Calculations with RPBE in VASP provided the density of states near the Fermi level and work function of 14 films with (11-20) faces, which are listed in the table below. Before these calculations, all structures were relaxed with PBE.

| crystal | crystal structure | film | DOS within 0.2 eV of the Fermi level (states/eV per atom) | work function (eV) |
|---|---|---|---|---|
| NiPd(11-20) | WC type | 8.1 Å | 1.6 | 4.48 |
| CoAg(11-20) | WC type | 8.1 Å | 1.1 | 4.01 |
| Ti2BrN(11-20) | P-6m2 | 9.3 Å | 0.8 | 3.63 |
| MoP(11-20) | WC type | 11.4 Å | 0.7 | 4.46 |
| NbN(11-20) | WC type | 5.9 Å | 0.6 | 3.86 |
| ZrTiCS(11-20) | R3m | 5.0 Å | 0.5 | 3.43 |
| Al(11-20) | – | 10 Å, Al at the surface | 0.5 | 3.99 |
| MoSiC2(11-20) | R3m | 9.3 Å | 0.5 | 4.43 |
| GaCuTe2(11-20) | R-3m | 8.1 Å | 0.5 | 4.65 |
| ZrHfCN(11-20) | R3m | 9.8 Å | 0.4 | 3.00 |
| Li6Ga2InCd(11-20) | – | 9 Å, Cd at the surface | 0.4 | 3.58 |
| BaSi2(11-20) | CdI2 type | 10.2 Å | 0.3 | 2.93 |
| ScVC2(11-20) | R-3m | 9.2 Å | 0.3 | 3.32 |
| Li2F(11-20) | CdI2 type | 7.2 Å | 0.2 | 2.66 |

With 1.6 states/eV per atom, the density of states near the Fermi level of NiPd(11-20) is the highest in the table. That of Li2F(11-20), 0.2 states/eV per atom, is the lowest. The work function and the density of states near the Fermi level tend to rise together: where the work function is larger, the density of states near the Fermi level is mostly higher too. The trend does not hold for GaCuTe2(11-20) and Ti2BrN(11-20). Although the work function of GaCuTe2(11-20) is larger, at 4.65 eV compared with 3.63 eV, its density of states near the Fermi level is lower: 0.5 states/eV per atom against 0.8 states/eV per atom. Another counterexample is given by MoSiC2(11-20) and NbN(11-20). With 4.43 eV, the work function of MoSiC2(11-20) is larger than the 3.86 eV of NbN(11-20), whereas the density of states near the Fermi level of MoSiC2(11-20), 0.5 states/eV per atom, is lower than that of NbN(11-20), 0.6 states/eV per atom. NiPd(11-20) and MoP(11-20) have nearly the same work function, 4.48 eV and 4.46 eV, but clearly different values of density of states near the Fermi level, 1.6 states/eV per atom and 0.7 states/eV per atom.